Here are 18 crystals that contain barium with their densities of states near the Fermi level. The values were calculated with PBE, using FLEUR MaX-R8.1. Before these calculations, the structures were relaxed with PBEsol, which is a different method from the one used for the values here. Unlike the other columns, the mean atomic mass is simply worked out from the formula and is not a computed result.

```
crystal                    DOS within 0.2 eV of the Fermi level (states/eV per atom)  mean atomic mass (u)
BaNaSi4 (P2/m)                                                                  0.35                    45
BaCaSi4 (P2/m)                                                                  0.22                    48
BaNbO3 (cubic perovskite)                                                       0.25                    56
BaMgPCl (P4/nmm)                                                                0.12                    57
BaLi2Ga2 (I4/mmm)                                                               0.39                    58
Ba2CdOsC6 (Fm-3m)                                                               0.56                    65
BaTaO3 (cubic perovskite)                                                       0.23                    73
BaRu2P2 (I4/mmm)                                                                0.32                    80
BaGa5 (P6/mmm)                                                                  0.47                    81
BaMn2Sb2 (I4/mmm)                                                               0.85                    98
BaPd2As2 (I4/mmm)                                                               0.44                   100
BaIn2AgPd (I4mm)                                                                0.59                   116
BaBiSe2Br (I4mm)                                                                0.25                   117
BaAlPt (P-6m2)                                                                  0.89                   120
BaLaCd4 (F-43m)                                                                 0.69                   121
BaPtSb (P-6m2)                                                                  0.66                   151
Ba2Bi (I4/mmm)                                                                  0.66                   161
BaLu2Ta (P-6m2)                                                                 1.28                   167
```

- Of the crystals in the table, BaLu2Ta has the highest density of states near the Fermi level (1.28 states/eV per atom) and BaMgPCl the lowest density of states near the Fermi level (0.12 states/eV per atom).
- On the whole, the density of states near the Fermi level goes up with the mean atomic mass: where the mean atomic mass is higher, the density of states near the Fermi level is mostly higher too.
- The tendency does not hold for BaBiSe2Br and Ba2CdOsC6. Although BaBiSe2Br has a higher mean atomic mass (117 u against 65 u), its density of states near the Fermi level (0.25 states/eV per atom) is lower than that of Ba2CdOsC6 (0.56 states/eV per atom).
- BaTaO3 and BaNaSi4 go against the trend as well. The mean atomic mass of BaTaO3 is higher (73 u compared with 45 u), but its density of states near the Fermi level (0.23 states/eV per atom) is lower than that of BaNaSi4 (0.35 states/eV per atom).

One caution: a calculation of this kind does not show that a crystal can be made. Some of the ones here exist only on paper.